**Calculated density, band gap and volume per atom of crystals that contain barium**

We look at 14 crystals that contain barium. The table gives their density, band gap and volume per atom. The values were calculated in VASP 6.6.1 with r2SCAN.

```
crystal	density (g/cm³)	band gap (eV)	volume per atom (Å³)
Ba3Al2In2 (Immm)	4.429	0.0	37.25
Ba3CaF8 (Pm-3m)	4.626	6.5	18.07
Ba3Al2Sn2 (Immm)	4.634	0.0	36.01
BaAlGeF (P4/nmm)	4.823	0.0	22.03
Ba3Ca3GaBiO2 (P-4m2)	5.158	0.0	27.14
BaSe3 (P-42_1m)	5.368	1.3	28.94
Ba2ZrTiSe6 (Fm-3m)	5.381	0.0	27.39
Ba3SrNb2Al2O12 (I4mm)	6.109	0.7	12.66
BaGa3Sn2 (P-3m1)	6.170	0.0	26.19
BaHfGe2Cl (Cc)	6.215	0.0	26.53
BaHgO2 (R-3m)	6.420	2.8	23.92
BaLaInO4 (I4mm)	6.712	3.2	16.08
BaAgBi (P6_3/mmc)	7.514	0.0	33.46
BaAuBi (P6_3/mmc)	9.090	0.0	33.08
```

BaAuBi has the highest density in the table, 9.090 g/cm³. The lowest density belongs to Ba3Al2In2, with 4.429 g/cm³. Is the volume per atom related to the density here? The table shows no clear link. We use one rule. Divide the mean atomic mass in u by the volume per atom in Å³. Then multiply by 1.6605. The result is the density in g/cm³.